Gathered in the table are 6 crystals of space group P-3m1, together with their lattice parameter a and product of resistivity and mean free path as calculated with GPAW using PBE. The column of mean atomic masses derives from the formulas and not from the calculations.

```
crystal    a (Å)  mean atomic mass (u)  resistivity × mean free path (×10⁻¹⁶ Ω m²)
TaMoC2    3.0060                  75.2                                       9.010
TaNbC2    3.1351                  74.5                                      11.179
HfTaC2    3.2051                  95.9                                      13.065
SrAl2Ga2  4.2375                  56.2                                      17.028
SrAl2Si2  4.2086                  39.6                                      86.238
SrAl2Ge2  4.2683                  57.4                                      93.616
```

Taken together, the entries show the product of resistivity and mean free path growing with the lattice parameter a in most cases, so that a larger lattice parameter a mostly goes with a larger product of resistivity and mean free path. A counterexample is provided by SrAl2Ga2, whose lattice parameter a is larger than that of SrAl2Si2 (4.2375 Å against 4.2086 Å) while its product of resistivity and mean free path is smaller (17.028 ×10⁻¹⁶ Ω m² against 86.238 ×10⁻¹⁶ Ω m²).

With almost matching lattice parameters a of 4.2375 Å and 4.2683 Å, SrAl2Ga2 and SrAl2Ge2 nonetheless differ distinctly in product of resistivity and mean free path (17.028 ×10⁻¹⁶ Ω m² versus 93.616 ×10⁻¹⁶ Ω m²). The product of resistivity and mean free path spans the range from 9.010 ×10⁻¹⁶ Ω m² for TaMoC2 to 93.616 ×10⁻¹⁶ Ω m² for SrAl2Ge2. The 3 crystals that contain tantalum have a mean product of resistivity and mean free path of 11.085 ×10⁻¹⁶ Ω m², compared with 65.627 ×10⁻¹⁶ Ω m² for the remainder.